**Calculated formation energy, effective hole mass and effective electron mass across crystals of 5 elements**

The formation energy, effective hole mass and effective electron mass of 16 crystals of 5 elements fill the table below. None of these numbers is measured. SIESTA 5.4.2 computes them all with PBE.

```
crystal	structure	formation energy (eV/atom)	hole mass (mₑ)	electron mass (mₑ)
CaLiLaHf3O9	P3m1	-3.25	1.642	2.0
LiLaHf3PbO9	P3m1	-3.00	1.642	2.2
SrCaZrSnO6	P4/mmm	-2.77	1.473	0.3
ZrHfSiGeO8	I-4	-2.76	1.520	1.6
Hf4SiGeSn2O16	Pmmm	-2.55	1.719	0.3
Mg5ZnAl3GaO12	Cm	-2.50	4.828	0.3
YInSiGeO7	P1	-2.42	1.891	0.4
Cs2AlInBrCl5	I4mm	-1.87	0.982	0.4
Cs2SnPbICl5	Pmmm	-1.59	0.151	0.3
Cs2SnPbI3Cl3	Pmmm	-1.44	0.127	0.2
Cs2SnPbI5Cl	Pmmm	-1.30	0.107	0.1
Sc2AlGaIn2N6	Cm	-0.99	1.918	0.2
Li4Cd2GeSnS8	Pm	-0.89	0.829	0.3
Mg3CdSi2Ge2N8	P1	-0.84	1.208	0.3
Lu2AlGaIn2N6	Pm	-0.75	0.664	0.1
Al4In4SbAs3P4	R3m	-0.35	0.167	0.1
```

The table shows an opposing tendency: a larger effective electron mass usually goes with a lower formation energy. The trend does not hold for YInSiGeO7 and SrCaZrSnO6. The effective electron mass of YInSiGeO7 (0.4 mₑ) exceeds that of SrCaZrSnO6 (0.3 mₑ), while the formation energy of YInSiGeO7 (−2.42 eV/atom) is higher than the −2.77 eV/atom of SrCaZrSnO6.

A further counterexample comes from Mg3CdSi2Ge2N8 and Cs2SnPbI3Cl3. Mg3CdSi2Ge2N8 carries the larger effective electron mass (0.3 mₑ against 0.2 mₑ), and still its formation energy comes out higher, at −0.84 eV/atom compared with −1.44 eV/atom for Cs2SnPbI3Cl3. No crystal here has a formation energy above that of Al4In4SbAs3P4, −0.35 eV/atom, and none falls below that of CaLiLaHf3O9, −3.25 eV/atom.